The table lists Debye temperature, minimum optical phonon frequency and longitudinal speed of sound for 9 crystals that contain selenium, calculated with PBEsol in VASP.

```
crystal     structure  elastic Debye temperature (K)  min. optical phonon at Γ (cm⁻¹)  longitudinal speed of sound (km/s)
ZnCd3SeS3         R3m                         231.43                               47                               4.233
Ag2Se            Cmcm                         135.97                               22                               2.359
Ca2CdSe2F2      P-4m2                         307.07                               61                               4.604
Na2CdSe2         Ibam                         172.95                               44                               3.027
Hg4Se3S         P-4m2                         149.44                               18                               3.032
Cd3SeS2         I-4m2                         204.43                               40                               3.966
Ag2HgSnSe4      I-42m                         160.00                               21                               3.325
Hg2SeS          P-4m2                         152.22                               19                               3.094
Cu2SiSeS2        Imm2                         352.82                               67                               5.433
```

Crystals with a higher minimum optical phonon frequency tend to have a higher Debye temperature as well, though not in every case. A departure from this pattern is seen for Ag2Se and Hg2SeS. Their minimum optical phonon frequencies are 22 cm⁻¹ and 19 cm⁻¹, so Ag2Se has the higher minimum optical phonon frequency, but the Debye temperatures are 135.97 K and 152.22 K, so the Debye temperature of Ag2Se is lower. In minimum optical phonon frequency, the table spans from Hg4Se3S, at 18 cm⁻¹, up to Cu2SiSeS2, at 67 cm⁻¹.